### Crystals that contain magnesium: calculated Young's modulus and elastic constant C11

For 14 crystals that contain magnesium, the Young's modulus and elastic constant C11 were calculated with PET-OMAD-S+D3(BJ) using UPET, and the results are collected in the following table. The mean atomic mass given in the table is not a calculated result but follows directly from the chemical formula.

```
crystal	Young's modulus (GPa)	C11 (GPa)	mean atomic mass (u)
MgSnN2 (I-42d)	154	173.58	43
Mg2SiSe4 (spinel)	91	108.77	56
MgZnSe2 (R3m)	50	87.37	62
Mg2ZnCdS4 (P3m1)	50	90.02	44
MgCl2 (CdI2 type)	47	82.95	32
MgZnSe2 (P3m1)	45	80.23	62
Mg4CdS5 (I-4m2)	44	87.66	37
Mg2Cd2TeS3 (R3m)	41	76.97	62
Mg2SeS (P-4m2)	37	78.55	40
Mg6TeSe3S2 (P3m1)	34	67.44	48
MgCl2 (R-3m)	33	75.16	32
Mg4AsCl5 (P-62m)	33	50.87	35
Mg3Te2S (P3m1)	32	62.93	60
Mg4AsBr5 (P-62m)	22	40.53	57
```

Among all entries, the highest Young's modulus is found for MgSnN2 and the lowest Young's modulus for Mg4AsBr5, with values of 154 GPa and 22 GPa respectively. On the whole, the elastic constant C11 follows the Young's modulus, with crystals of higher Young's modulus mostly showing a higher elastic constant C11. A counterexample is provided by MgCl2 (CdI2 type), whose Young's modulus of 47 GPa is higher than the 44 GPa of Mg4CdS5, while its elastic constant C11 of 82.95 GPa is lower than that of Mg4CdS5, which is 87.66 GPa. Some of these crystals exist only on paper, and calculations of this kind do not reveal whether they can be made.